### Band gap and formation energy of crystals that contain cadmium

In this section we look at 6 crystals that contain cadmium, whose band gap and formation energy were calculated with LDA in Quantum ESPRESSO and are given in the table below. Only the mean atomic mass stands apart from the calculated values, because it is determined by the formula.

```
crystal	structure	band gap (eV)	mean atomic mass (u)	formation energy (eV/atom)
Mg4CdO5	Immm	2.407	29	-2.65
CdP2O6	P-31m	4.348	30	-2.24
V4ZnCdO8	F-43m	0.000	36	-2.27
GaInCd3GeO8	Cm	0.448	52	-1.60
Al4Cd2Se3S5	Cm	1.699	52	-0.97
Cd2PbO4	spinel	0.000	71	-1.18
```

The formation energy ranges from -2.65 eV/atom for Mg4CdO5 up to -0.97 eV/atom for Al4Cd2Se3S5. On the whole, crystals with a higher mean atomic mass also tend to have a higher formation energy, although the trend is not without exceptions. Looking closely, V4ZnCdO8 and CdP2O6 do not fit the pattern. The mean atomic mass is 36 u for V4ZnCdO8 and 30 u for CdP2O6, while the formation energy is -2.27 eV/atom for V4ZnCdO8 and -2.24 eV/atom for CdP2O6, so the formation energy of V4ZnCdO8 is lower.